### Crystals that contain lanthanum: densities of states near the Fermi level

The numbers below are calculated, not measured: densities of states near the Fermi level for 9 crystals that contain lanthanum, obtained with PBE in Quantum ESPRESSO. The crystal structures were relaxed beforehand with PBEsol, not with the method used for these values. Keep in mind that the mean atomic mass comes from the formula, not from the calculations.

```
crystal,mean atomic mass (u),DOS within 0.2 eV of the Fermi level (states/eV per atom)
LaB6 (Pm-3m),29.11,0.1
La2AlFeO6 (P4/mmm),45.66,0.3
LaNbSe4 (P-4m2),91.28,0.3
La2MgBiO6 (R-3),60.71,0.4
LaIrP (I4_1md),120.70,0.6
La2CuRhSb4 (P-4m2),116.41,0.6
LaAu (Cmcm),167.94,0.7
LaAg2 (Imma),118.22,0.8
La4Se3 (R-3m),113.22,0.9
```

Looking down the columns, crystals with a higher mean atomic mass usually also show a higher density of states near the Fermi level. LaIrP and La4Se3 go against the trend. The mean atomic mass is higher for LaIrP (120.70 u versus 113.22 u), but the density of states near the Fermi level of LaIrP (0.6 states/eV per atom) is lower than that of La4Se3 (0.9 states/eV per atom). Of all the entries, LaB6 has the lowest density of states near the Fermi level (0.1 states/eV per atom), while La4Se3 has the highest (0.9 states/eV per atom).